Below are density, band gap and volume per atom of 12 crystals of space group R3m. They come from PW91 calculations run in VASP. The mean atomic mass column is derived from the formula alone.

| crystal | density (g/cm³) | band gap (eV) | mean atomic mass (u) | volume per atom (Å³) |
|---|---|---|---|---|
| MgCdSeS | 3.90 | 1.6 | 61.9 | 26.4 |
| GaInAsP | 4.80 | 0.0 | 72.6 | 25.1 |
| Mg2SeS | 2.67 | 2.6 | 39.9 | 24.9 |
| ZnCdSeS | 4.84 | 1.0 | 72.2 | 24.8 |
| SiGe3 | 4.43 | 0.2 | 61.5 | 23.1 |
| Li2Pd | 4.22 | 0.0 | 40.1 | 15.8 |
| LiBS2 | 2.22 | 1.1 | 20.5 | 15.3 |
| WMoSi | 11.18 | 0.0 | 102.6 | 15.2 |
| WMoC | 12.88 | 0.0 | 97.3 | 12.5 |
| ZnGeN2 | 5.71 | 0.0 | 41.5 | 12.1 |
| NbVBC | 6.46 | 0.0 | 41.7 | 10.7 |
| VWCN | 10.88 | 0.0 | 65.2 | 10.0 |

On the whole, the volume per atom drops as the density rises. One exception involves GaInAsP and LiBS2. Of the two, GaInAsP has the higher density, 4.80 g/cm³ to 2.22 g/cm³. Its volume per atom, at 25.1 Å³, is larger than the 15.3 Å³ of LiBS2. The volume per atom is larger for GaInAsP than for LiBS2. Yet GaInAsP is the denser of the two. The reason is the mean atomic mass, 72.6 u for GaInAsP against 20.5 u for LiBS2. Since density is mass over volume per atom, this explains it. The mean volume per atom is 25.4 Å³ among the 3 crystals that contain selenium. It is 15.5 Å³ among the others. For the volume per atom, VWCN marks the low end of the table and MgCdSeS the high end.